The table lists gap between filled and empty levels and defect formation energy for 6 point defects in crystals that contain indium, all calculated with PBEsol in Quantum ESPRESSO.

| crystal | crystal structure | defect | gap between filled and empty levels (eV) | defect formation energy (eV) |
|---|---|---|---|---|
| ScAlInN3 | P3m1 | Sc-on-Al antisite (site 2 of 2), cell of 36 atoms | 1.050 | -1.2 |
| Y4AlInN6 | P3m1 | N vacancy (site 4 of 6), cell of 35 atoms | 0.000 | 3.0 |
| Al4GaInN6 | P3m1 | In-on-Al antisite (site 1 of 4), cell of 36 atoms | 1.443 | 3.1 |
| GaInN2 | P3m1 | N-on-Ga antisite, cell of 36 atoms | 0.195 | 6.1 |
| YAlIn2O6 | R3 | H interstitial, cell of 41 atoms | 0.000 | 1.6 |
| Ga3In2As5 | R3m | In-on-Ga antisite (site 3 of 3), cell of 40 atoms | 0.000 | 0.2 |

Here, knowing the gap between filled and empty levels of a crystal says little about its defect formation energy. Neutral defects only: the energies assume that atoms are exchanged with the pure elements.